# Calculated band gaps of crystals of space group Cm

For 10 crystals of space group Cm I computed band gaps at the PW91 level in GPAW 26.7.0. The table gives the values. The geometries had been relaxed with PBE before I ran these calculations. The mean atomic mass is given by the formula and was not part of the calculations.

| crystal | mean atomic mass (u) | band gap (eV) |
|---|---|---|
| GaAlSb2 | 85.1 | 0.00 |
| Pt2Pb3SeS4 | 121.9 | 0.00 |
| YAlGa2N4 | 38.9 | 1.69 |
| In4Se2SI | 97.0 | 0.00 |
| SiGeN2O | 28.9 | 3.61 |
| YAl2Ga4InN8 | 40.5 | 1.67 |
| Zn2Cd2HgSe5 | 95.1 | 0.27 |
| Ga2BSbAs2 | 70.3 | 0.00 |
| Zn6TeSO4 | 51.3 | 0.92 |
| MgZn2O3 | 33.8 | 1.38 |

The mean band gap is 2.32 eV for the 3 crystals that contain nitrogen and 0.37 eV for those that do not. As a rule, the mean atomic mass is lower where the band gap is larger, though not in every case. An exception is Zn2Cd2HgSe5: its band gap (0.27 eV) is larger than that of Ga2BSbAs2 (0.00 eV), yet its mean atomic mass (95.1 u) is higher than that of Ga2BSbAs2 (70.3 u). Calculations of this kind say nothing about whether each of these crystals can be made, and some exist only on paper.